Calculated formation energy, effective hole mass and mean nearest-neighbour distance of crystals that contain germanium

For 10 crystals that contain germanium, the formation energy, effective hole mass and mean nearest-neighbour distance were calculated with rev-vdW-DF2, using VASP. The table collects the results.

| crystal | structure | formation energy (eV/atom) | hole mass (mₑ) | mean nearest-neighbour distance (Å) |
|---|---|---|---|---|
| Ge8Te3Se4S | Pm | −0.1815 | 0.318 | 2.6157 |
| Ge2NF | Pmn2_1 | −0.7085 | 0.729 | 2.0577 |
| GeS | Cmcm | −0.3578 | 0.133 | 2.3867 |
| Ge3Sb2O9 | P6_3/m | −1.6605 | 1.585 | 1.7967 |
| SiGeS4 | I4_1/a | −0.5547 | 0.965 | 2.1751 |
| ZrGeCl6 | P-31m | −1.5443 | 0.887 | 2.5099 |
| GeSnS2 | Pmn2_1 | −0.4898 | 0.321 | 2.5558 |
| GeSnO2 | Pmn2_1 | −1.3141 | 0.647 | 2.0200 |
| Ge2SeS | Cc | −0.3144 | 0.429 | 2.4919 |
| Ge3SnTeSe2S | Pm | −0.2767 | 0.379 | 2.5945 |

There is a tendency for the mean nearest-neighbour distance to be larger in crystals whose formation energy is higher. Compare SiGeS4 with ZrGeCl6: a higher formation energy for SiGeS4 (−0.5547 eV/atom against −1.5443 eV/atom) comes with a smaller mean nearest-neighbour distance (2.1751 Å against 2.5099 Å). The largest mean nearest-neighbour distance belongs to Ge8Te3Se4S (2.6157 Å), the smallest mean nearest-neighbour distance to Ge3Sb2O9 (1.7967 Å).